## Calculated shear modulus, formation energy, Poisson's ratio and density of crystals that contain indium

For each of 15 crystals that contain indium, the table lists the shear modulus, formation energy, Poisson's ratio and density. These are computed values, obtained with LDA as implemented in CP2K.

```
crystal     structure  shear modulus (GPa)  formation energy (eV/atom)  Poisson's ratio  density (g/cm³)
InTlTe3           R3m                   11                     −0.1718           0.3973            7.832
GaInS3            R3c                   25                     −0.6843           0.3701            4.785
AlInSbN           R3m                   24                     −0.1358           0.3557            5.532
InCuSe2         I-42d                   24                     −0.4213           0.3407            5.907
AlGaIn2S6          R3                   34                     −0.8182           0.3405            4.462
ZnInCuSe3          Cm                   26                     −0.4958           0.3304            5.777
GaInBiAs         Pmm2                   24                     −0.0691           0.2982            6.709
In2AsP          I-42d                   31                     −0.2139           0.2956            5.313
In4Sb3P          Pmm2                   25                     −0.1149           0.2926            5.671
AlIn2AsP2       I-4m2                   35                     −0.3313           0.2897            4.550
InS          P6_3/mmc                   18                     −0.6342           0.2793            4.844
Ga5In3Sb8       I-4m2                   26                     −0.1062           0.2792            5.762
Ga3InSb3As         Cm                   32                     −0.1568           0.2623            5.724
In2TeS         Pmn2_1                   19                     −0.4291           0.2575            6.028
In2PBr         Pmn2_1                   12                     −0.3859           0.2558            5.029
```

Of the crystals in the table, InTlTe3 has the highest Poisson's ratio (0.3973) and In2PBr the lowest (0.2558). The formation energy does not follow the Poisson's ratio in any clear way here. Although InS and Ga5In3Sb8 agree closely in Poisson's ratio (0.2793, 0.2792), they differ clearly in formation energy (−0.6342 eV/atom, −0.1062 eV/atom).